Elastic constant C11, bulk modulus and minimum direct gap for a set of crystals of two elements

Below are the elastic constant C11, bulk modulus and minimum direct gap of 9 crystals of two elements. They come from revPBE+D3(BJ) calculations in CP2K 2026.2. The mean atomic mass comes from the chemical formula, not from the calculations.

| crystal | structure | mean atomic mass (u) | C11 (GPa) | bulk modulus (GPa) | minimum direct gap (eV) |
|---|---|---|---|---|---|
| BN | wurtzite | 12 | 970.87 | 385 | 8.4 |
| AlN | rock salt | 20 | 495.01 | 270 | 6.2 |
| GaN | wurtzite | 42 | 330.63 | 181 | 1.9 |
| CdS | zinc blende | 72 | 69.03 | 60 | 1.2 |
| AlSb | wurtzite | 74 | 102.94 | 58 | 1.1 |
| CdSe | zinc blende | 96 | 61.04 | 52 | 0.7 |
| CdTe | zinc blende | 120 | 52.80 | 44 | 0.8 |
| InSe | P6_3/mmc | 97 | 64.88 | 30 | 0.4 |
| InTe | P6_3/mmc | 121 | 53.71 | 27 | 0.4 |

The elastic constant C11 ranges from 52.80 GPa for CdTe to 970.87 GPa for BN. The mean atomic mass largely runs against the elastic constant C11. Crystals with a higher elastic constant C11 mostly show a lower mean atomic mass. An exception is AlSb. Its elastic constant C11 of 102.94 GPa is higher than the 69.03 GPa of CdS. Its mean atomic mass of 74 u is higher than the 72 u of CdS.